A comparison of effective hole mass and mean nearest-neighbour distance across crystals that contain sodium

The effective hole mass and mean nearest-neighbour distance shown below were computed for 10 crystals that contain sodium using PBEsol in the unnamed plane-wave code. Note that the mean atomic mass is determined by the composition, not by the calculations.

| crystal | hole mass (mₑ) | mean nearest-neighbour distance (Å) | mean atomic mass (u) |
|---|---|---|---|
| Na3Sb (P6_3/mmc) | 0.2 | 3.105 | 47.68 |
| NaSb (P2_1/c) | 0.6 | 3.034 | 72.38 |
| Na4Mg4Sb3P (Cm) | 0.2 | 2.794 | 48.79 |
| NaInS2 (Pna2_1) | 0.7 | 2.526 | 50.48 |
| NaBiO2 (R-3m) | 2.6 | 2.440 | 65.99 |
| NaLaZr2O6 (Amm2) | 1.5 | 2.124 | 44.03 |
| Na3LiCu4O4 (Imm2) | 3.0 | 1.955 | 32.84 |
| Na3V6N11 (P4bm) | 1.7 | 1.907 | 26.43 |
| Na3LiH8N4 (C2) | 3.5 | 1.358 | 8.75 |
| NaCuH2O2 (C2) | 2.7 | 1.348 | 20.09 |

Crystals with a larger mean nearest-neighbour distance tend to have a smaller effective hole mass. An example of an exception is provided by NaSb and Na4Mg4Sb3P. The mean nearest-neighbour distance is larger for NaSb (3.034 Å) than for Na4Mg4Sb3P (2.794 Å), but the effective hole mass is larger for NaSb, at 0.6 mₑ against 0.2 mₑ.